I calculated the band gaps of 8 crystals that contain selenium with HSE06+D3(BJ)-ATM in the unnamed code, and the table below lists the results. Before these runs, the structures were relaxed with PBE. The mean atomic mass is not a result of the calculations. It follows from the formula.

```
crystal     structure  mean atomic mass (u)  band gap (eV)
Zn2SeS           P3m1                  60.4            2.5
ZnSe           P6_3mc                  72.2            2.3
Zn3CdSe2S2       P3m1                  66.3            1.7
ZnCdTeSe          R3m                  96.1            1.5
GaCuSeS            Cc                  61.1            1.5
Zr3TiSe8         Amm2                  79.4            1.3
HfPtSe2S2        Imm2                  99.3            1.0
InCuSe2         I-42d                  84.1            0.6
```

The mean atomic mass and the band gap tend to move in opposite directions in this table, although a few rows break the pattern. I note ZnSe as an exception. Against GaCuSeS, it has the higher mean atomic mass (72.2 u against 61.1 u), while its band gap is larger (2.3 eV against 1.5 eV).